Lattice parameters a of crystals with the fluorite structure

Calculated lattice parameters a of 15 crystals with the fluorite structure (PBE, VASP). Unlike the other columns, the mean atomic mass is taken from the formula.

| crystal | a (Å) | mean atomic mass (u) |
|---|---|---|
| AgSn2 | 6.8064 | 115.10 |
| SnH2 | 5.3846 | 40.24 |
| AuSn2 | 6.8012 | 144.80 |
| PtSn2 | 6.5528 | 144.17 |
| NiAs2 | 5.8656 | 69.51 |
| BaCl2 | 7.4105 | 69.41 |
| TiF2 | 5.1922 | 28.62 |
| BaI2 | 8.3411 | 130.38 |
| ErH2 | 5.2296 | 56.43 |
| MoH2 | 4.4111 | 32.66 |
| SrF2 | 5.8645 | 41.87 |
| TiH2 | 4.4224 | 16.63 |
| SnF2 | 5.8928 | 52.24 |
| VF2 | 5.1803 | 29.65 |
| GeO2 | 4.8354 | 34.88 |

BaI2 has the largest lattice parameter a (8.3411 Å), MoH2 the smallest lattice parameter a (4.4111 Å). Where the mean atomic mass is higher, the lattice parameter a is mostly larger as well. Compared with BaCl2, PtSn2 has the higher mean atomic mass (144.17 u against 69.41 u), yet its lattice parameter a of 6.5528 Å is smaller than the 7.4105 Å of BaCl2. The tendency fails for AuSn2 and BaI2 too: although the mean atomic mass of AuSn2 (144.80 u) is higher than that of BaI2 (130.38 u), its lattice parameter a (6.8012 Å) is smaller than that of BaI2 (8.3411 Å). The 4 crystals that contain hydrogen have a mean lattice parameter a of 4.8619 Å, the others one of 6.2493 Å.